For 11 crystals that contain vanadium, the density and volume per atom were calculated with PET-OMAD-S, using UPET, and are collected in the table below. The mean atomic mass in the table is fixed by the formula of each crystal, so no calculation is needed for it.

| crystal | mean atomic mass (u) | density (g/cm³) | volume per atom (Å³) |
|---|---|---|---|
| VSbO4 (P4/nbm) | 39.45 | 5.6 | 11.8 |
| Ta3VS10 (Amm2) | 65.31 | 4.0 | 27.2 |
| TaVO5 (I4mm) | 44.56 | 4.4 | 17.0 |
| V2O3 (R-3m) | 29.98 | 2.8 | 18.0 |
| ZrTiVN (P-6m2) | 51.01 | 6.1 | 14.0 |
| TaVN2 (P4/mmm) | 64.98 | 11.3 | 9.6 |
| HfTiV4H8 (I-4) | 31.30 | 6.8 | 7.6 |
| TiTaVN3 (Imm2) | 53.63 | 9.4 | 9.5 |
| MgTaVO6 (Cm) | 39.13 | 5.6 | 11.6 |
| V2MoB6 (R-3m) | 29.19 | 6.1 | 8.0 |
| VMoN2 (P-3m1) | 43.73 | 8.0 | 9.1 |

The largest volume per atom belongs to Ta3VS10, at 27.2 Å³. The smallest volume per atom belongs to HfTiV4H8, at 7.6 Å³. There is a general trend in the table. When the density is higher, the volume per atom is in most cases smaller. The trend does not hold for TaVN2 and HfTiV4H8. Although TaVN2 has the higher density, 11.3 g/cm³ compared with 6.8 g/cm³, its volume per atom of 9.6 Å³ is larger than that of HfTiV4H8, 7.6 Å³. The higher density of TaVN2 comes from its heavier atoms. On average they weigh 64.98 u, while those of HfTiV4H8 weigh 31.30 u, and this more than makes up for the larger volume per atom of TaVN2. The tendency is broken once more by ZrTiVN and MgTaVO6. For ZrTiVN we find a density of 6.1 g/cm³, and for MgTaVO6 one of 5.6 g/cm³, so ZrTiVN has the higher density. Its volume per atom, however, is 14.0 Å³ and therefore larger than the 11.6 Å³ found for MgTaVO6. Density is mean atomic mass over volume per atom. For ZrTiVN the volume per atom is larger than for MgTaVO6, but its mean atomic mass of 51.01 u, against 39.13 u, is high enough to make ZrTiVN the denser crystal.